Calculated work function and density of states near the Fermi level for films that contain strontium

The table lists work function and density of states near the Fermi level for 9 films that contain strontium. All values were calculated with r2SCAN in the unnamed plane-wave code. All crystals were relaxed with PBEsol first.

| crystal | crystal structure | film | work function (eV) | DOS within 0.2 eV of the Fermi level (states/eV per atom) |
|---|---|---|---|---|
| Sr2FeClO3(100) | P4/nmm | 9.7 Å | 3.1 | 0.1 |
| Sr2LiGe3(010) | Pnnm | 11.7 Å | 2.4 | 0.2 |
| Sr3Fe2O5(010) | Immm | 7.6 Å | 1.7 | 0.2 |
| Sr3Zn4Sb4(110) | Immm | 19.7 Å | 3.0 | 0.3 |
| Sr2VO4(001) | I4/mmm | 6.3 Å | 2.0 | 0.4 |
| SrAg2(110) | Imma | 8.0 Å | 3.2 | 0.5 |
| SrNiAgAs2(100) | I-4m2 | 8.5 Å | 3.8 | 0.5 |
| Ba2SrPt3Sb3(10-10) | R32 | 9.1 Å | 3.4 | 0.5 |
| BaSrRh4Ge4(010) | C2/m | 8.4 Å | 3.9 | 0.5 |

The work function ranges from 1.7 eV for Sr3Fe2O5(010) to 3.9 eV for BaSrRh4Ge4(010). Sorting by work function brings out a trend. A larger work function generally means a higher density of states near the Fermi level. Sr2FeClO3(100) and Sr2VO4(001) go against this. Sr2FeClO3(100) has the larger work function (3.1 eV against 2.0 eV), yet its density of states near the Fermi level is lower: 0.1 states/eV per atom against 0.4 states/eV per atom. Split the table into the 3 crystals that contain oxygen and the rest. The mean work function is 2.3 eV in the first group and 3.3 eV in the second.